Below are the maximum instantaneous d-shell moment and quasiparticle mass enhancement of 7 crystals of space group I4/mmm. They come from PBEsol+DMFT calculations in w2dynamics. Structural relaxation was done separately, with r2SCAN. The DMFT results are for the paramagnetic state at 600 K. The column for mean atomic mass is derived from the formula rather than calculated.

```
crystal   max. instantaneous moment of a d shell (μB)  mean atomic mass (u)  mass enhancement
Ta3Nb2                                           1.74                   146               1.1
Co2NiPt5                                         1.94                   144               3.3
TaNbGe                                           1.74                   115               1.1
Ni3Sn                                            0.98                    74               1.5
Cu8Ru                                            1.49                    68               1.2
ZrNi2Si2                                         0.97                    53               1.1
MoSi2                                            1.66                    51               1.1
```

For maximum instantaneous d-shell moment, Co2NiPt5 stands at the top with 1.94 μB. ZrNi2Si2 stands at the bottom with 0.97 μB. A trend links the two properties. When the maximum instantaneous d-shell moment is larger, the mean atomic mass is usually higher as well. Compare MoSi2 with Ni3Sn. The maximum instantaneous d-shell moment of MoSi2 is larger, at 1.66 μB against 0.98 μB. But its mean atomic mass is lower, at 51 u against 74 u.